Crystals of the CdI2 type that contain sulfur: band gap and lattice parameter a

This entry collects band gap and lattice parameter a for 6 crystals of the CdI2 type that contain sulfur. None of the values is measured: I calculated all of them in VASP with r2SCAN+rVV10.

\begin{tabular}{lrr}
\hline
crystal & band gap (eV) & a (Å) \\
\hline
WS2 & 0.00 & 3.2191 \\
MoS2 & 0.00 & 3.2211 \\
TiS2 & 0.15 & 3.4121 \\
PdS2 & 0.00 & 3.5573 \\
HfS2 & 1.35 & 3.6234 \\
ZrS2 & 1.17 & 3.6743 \\
\hline
\end{tabular}

Of the crystals listed, ZrS2 has the largest lattice parameter a, 3.6743 Å, and WS2 the smallest, 3.2191 Å. I see a general tendency for the band gap to be larger in crystals whose lattice parameter a is larger. The tendency does not hold for PdS2 and TiS2: with 3.5573 Å the lattice parameter a of PdS2 is larger than the 3.4121 Å of TiS2, while the band gap of PdS2, 0.00 eV, is smaller than that of TiS2, 0.15 eV.